### Calculated density and mean nearest-neighbour distance of crystals that contain silver

Calculations with MACE-MPA-0 in MACE give the density and mean nearest-neighbour distance for the 13 crystals that contain silver in the table below. The mean atomic mass is fixed by the composition, so it is given here without any calculation.

```
crystal,mean atomic mass (u),density (g/cm³),mean nearest-neighbour distance (Å)
La2MgCdAg4 (P4/mmm),105.75,7.214,3.15
ZrAg (Cmcm),99.55,8.099,2.91
ZnAg (P4/mmm),86.62,8.941,2.75
AgSe (zinc blende),93.42,5.594,2.62
AlInAg2Se4 (I-42m),84.18,5.155,2.52
Al2NiAgRu (I4mm),64.32,7.455,2.52
Co2Cu2Ag (C2/m),70.57,9.090,2.51
Cr3Ag2TeSe4S2 (P3),73.28,6.296,2.47
Al8CoNi4Ag (P2/m),44.10,5.306,2.44
GaInAg2O4 (C2/m),58.03,6.892,2.08
LiAg3Ir2O6 (C2/m),67.58,8.568,2.06
Ag3PO4 (C2/c),52.32,5.951,1.83
Cr2AgBiO8 (I-4),45.74,5.730,1.81
```

Of all the crystals in the table, La2MgCdAg4 has the largest mean nearest-neighbour distance, 3.15 Å, and Cr2AgBiO8 the smallest, 1.81 Å. Crystals with a higher mean atomic mass mostly have a larger mean nearest-neighbour distance as well. Cr3Ag2TeSe4S2 and Al2NiAgRu go against this. Although Cr3Ag2TeSe4S2 has the higher mean atomic mass of the two (73.28 u and 64.32 u), its mean nearest-neighbour distance of 2.47 Å is smaller than the 2.52 Å of Al2NiAgRu.